For 10 boron-doped crystals we now have substitution energy, change in volume per atom and maximum gap near the Fermi level, calculated at the PBEsol level in VASP. They are all in the table.

\begin{tabular}{lrrrrr}
\hline
crystal & crystal structure & defect & substitution energy (eV) & change in volume (\%) & max. gap near the Fermi level (eV) \\
\hline
Ge2SiN4 & I-42d & B-doped, cell of 28 atoms & 0.3 & -3.80 & 2.6 \\
SiO2 & P3\_121 & B-doped, cell of 27 atoms & 4.2 & -3.73 & 5.5 \\
GaN & wurtzite & B-doped, cell of 36 atoms & 0.2 & -3.19 & 2.0 \\
SiGe & I-4m2 & B-doped, cell of 30 atoms & 0.8 & -2.97 & 0.3 \\
BeTeO4 & I-4 & B-doped, cell of 30 atoms & 0.9 & -2.78 & 2.4 \\
SiC & Cm & B-doped, cell of 32 atoms & 1.7 & -2.32 & 1.5 \\
Zn3Cd2S5 & R3m & B-doped, cell of 30 atoms & 3.2 & -1.78 & 1.0 \\
C & diamond & B-doped, cell of 54 atoms & 1.3 & 0.58 & 3.8 \\
ZnSnO3 & R-3 & B-doped, cell of 40 atoms & 0.3 & 1.00 & 1.2 \\
MgZnO2 & Amm2 & B-doped, cell of 24 atoms & 1.5 & 1.95 & 1.0 \\
\hline
\end{tabular}

B-doped SiO2 comes out with the highest substitution energy, 4.2 eV. The lowest substitution energy belongs to B-doped GaN, at 0.2 eV. Sorting by change in volume per atom leaves the substitution energy column without any clear trend. B-doped Ge2SiN4 and B-doped SiO2 sit side by side in change in volume per atom, at -3.80 % and -3.73 %, but come apart in substitution energy, at 0.3 eV and 4.2 eV.

Defect energies are for neutral defects, with atoms exchanged with the pure elements.